Calculated maximum atomic spin moment and change in volume per atom of point defects in crystals that contain iron

This table gives calculated values of the maximum atomic spin moment and change in volume per atom for 11 point defects in crystals that contain iron. The calculations were carried out with PBEsol in GPAW 26.7.0.

```
crystal,crystal structure,defect,max. spin moment of an atom (μB),change in volume (%)
Ga3Fe,P4_2/mnm,8.33% Ge,0.30,-0.27
TiFe2Sn,Heusler,"Sb-doped, cell of 32 atoms",0.02,-0.06
LaFeSb2O6,R3,"Sn-doped, cell of 30 atoms",3.86,-3.46
FeGe,P6/mmm,5.56% Si,1.39,-0.47
Fe3Sn,Fm-3m,"Pb-doped, cell of 32 atoms",2.56,0.71
FeS2,Pa-3,12.5% P,0.31,1.14
Fe3Ge,Cu3Au type,25% Si,2.08,-1.21
AlFeCo2,P4/mmm,12.5% Mo,2.72,1.37
FePd,R-3m,12.5% Ni,2.79,-2.24
Fe,R-3m,"5% Co, +4.5% biaxial strain in the (111) plane",2.40,0.23
AlFe3H,Pm-3m,14.3% Cd,2.11,1.59
```

The values of change in volume per atom span the interval between Sn-doped LaFeSb2O6, at −3.46 %, and AlFe3H with 14.3% Cd, at 1.59 %. In this table, the change in volume per atom and the maximum atomic spin moment show no clear relation to each other.